## Crystals that contain tantalum: transverse speed of sound, Grüneisen parameter and basal-plane thermal expansion coefficient at 300 K

Calculated with PET-OMAD-S in UPET 0.3.1: transverse speed of sound, Grüneisen parameter and basal-plane thermal expansion coefficient at 300 K of 8 crystals that contain tantalum.

| crystal | transverse speed of sound (km/s) | Grüneisen parameter at 300 K | basal-plane thermal expansion coefficient at 300 K (×10⁻⁶/K) |
|---|---|---|---|
| LiTaO3 (P6_322) | 4.00 | 1.60 | 8 |
| Ta3NbC4 (P4/mmm) | 3.41 | 2.08 | 6 |
| TaNbC2 (R-3m) | 3.57 | 2.13 | 8 |
| Ta2MoN3 (P-6m2) | 3.71 | 1.71 | 5 |
| Hf2TaC2N (P-3m1) | 3.52 | 1.61 | 6 |
| HfTaN2 (P-3m1) | 3.26 | 2.06 | 12 |
| Zr2TaC2N (P-3m1) | 4.06 | 1.59 | 6 |
| TaVN2 (P-6m2) | 4.38 | 1.58 | 5 |

Grüneisen parameter and transverse speed of sound tend to move in opposite directions. A larger Grüneisen parameter usually comes with a lower transverse speed of sound. The tendency does not always hold. For TaNbC2, the Grüneisen parameter is larger than for HfTaN2 (2.13 against 2.06), and still its transverse speed of sound is higher (3.57 km/s against 3.26 km/s). The transverse speed of sound ranges from 3.26 km/s for HfTaN2 to 4.38 km/s for TaVN2.